## Calculated electron–phonon coupling constant, basal-plane phonon-limited resistivity at 300 K, electron mean free path at 300 K and density of crystals that contain nitrogen

This table covers 10 crystals that contain nitrogen. Their electron–phonon coupling constant, basal-plane phonon-limited resistivity at 300 K, electron mean free path at 300 K and density were obtained from calculations with PBEsol in the unnamed plane-wave code.

| crystal | electron–phonon coupling λ | basal-plane phonon-limited resistivity at 300 K (μΩ cm) | electron mean free path at 300 K (nm) | density (g/cm³) |
|---|---|---|---|---|
| ZrHfN2 (R-3m) | 0.681 | 12 | 5.9 | 10.65 |
| ZrNb5N6 (P-6m2) | 0.216 | 20 | 11.2 | 8.33 |
| NbWCN (P3m1) | 0.290 | 22 | 9.9 | 11.95 |
| VWN (R3m) | 0.550 | 27 | 3.6 | 12.41 |
| Hf2CN (P-3m1) | 0.489 | 32 | 6.4 | 13.39 |
| Hf2N (CdI2 type) | 0.654 | 47 | 2.7 | 13.50 |
| HfTaVN3 (P-6) | 0.423 | 48 | 5.5 | 11.61 |
| ZrHf2TaN4 (P3m1) | 0.443 | 74 | 6.0 | 12.67 |
| Zr2TiNbN4 (P-6m2) | 0.645 | 77 | 3.7 | 7.29 |
| Mg3N (P6_322) | 0.792 | 220 | 3.3 | 2.24 |

Knowing the density of one of these crystals gives little indication of its basal-plane phonon-limited resistivity at 300 K. The 5 crystals that contain hafnium have a mean density of 12.36 g/cm³. For the others, the mean is 8.44 g/cm³. Among the crystals listed, Hf2N has the highest density, at 13.50 g/cm³, and Mg3N the lowest density, at 2.24 g/cm³.